This table gives 8 crystals of space group Cm that contain iodine with their formation energy and band gap, calculated in GPAW 26.7.0 with PBEsol. The mean atomic mass is fixed by the formula and is not a result of the runs.

```
crystal,mean atomic mass (u),formation energy (eV/atom),band gap (eV)
TaCu3As2I2,97,-0.024,0.000
MnCdPI,81,-0.077,0.000
Ge4P2IBr,70,-0.086,0.000
Ge4As2IBr,81,-0.095,0.000
Mn2BiSbSe4I2,101,-0.381,0.316
Mg4IBr7,65,-1.555,2.882
Ca4IBr7,71,-2.138,3.905
Sr4IBr7,86,-2.215,3.970
```

Formation energy tends to be lower where band gap is larger. For the 5 crystals that contain bromine, mean band gap is 2.151 eV. For all others it is 0.105 eV. Mg4IBr7 2.882 eV, Ca4IBr7 3.905 eV, Sr4IBr7 3.970 eV: going down the group, band gap increases each time.